Films with (11-20) faces compared by band gap and mean nearest-neighbour distance

Unnamed-code calculations at the HSE06 level gave the band gap and mean nearest-neighbour distance of 8 films with (11-20) faces shown in the table.

```
crystal           crystal structure    film  band gap (eV)  mean nearest-neighbour distance (Å)
Mg3N2(11-20)                   R-3c  10.8 Å           1.37                                 2.05
GaCdSbSe(11-20)                 R3m  10.8 Å           1.70                                 2.54
MgTe(11-20)               NiAs type  10.5 Å           1.83                                 2.85
MgZn2P2(11-20)                P-3m1   3.9 Å           2.17                                 2.40
CdSnO3(11-20)                   R3c   5.5 Å           2.38                                 2.04
ZrZnN2(11-20)                  P3m1   4.9 Å           2.75                                 1.94
La2MgMnO6(11-20)                R-3   8.2 Å           3.12                                 1.97
CsIBr2(11-20)                  R-3m   6.4 Å           3.18                                 2.96
```

Of all crystals in the table, CsIBr2(11-20) has the largest band gap, at 3.18 eV. Mg3N2(11-20) has the smallest, at 1.37 eV. No clear relation between the band gap and the mean nearest-neighbour distance can be seen in this table. For La2MgMnO6(11-20) and CsIBr2(11-20), the band gap is nearly the same (3.12 eV, 3.18 eV), whereas the mean nearest-neighbour distance is 1.97 Å for La2MgMnO6(11-20) and 2.96 Å for CsIBr2(11-20).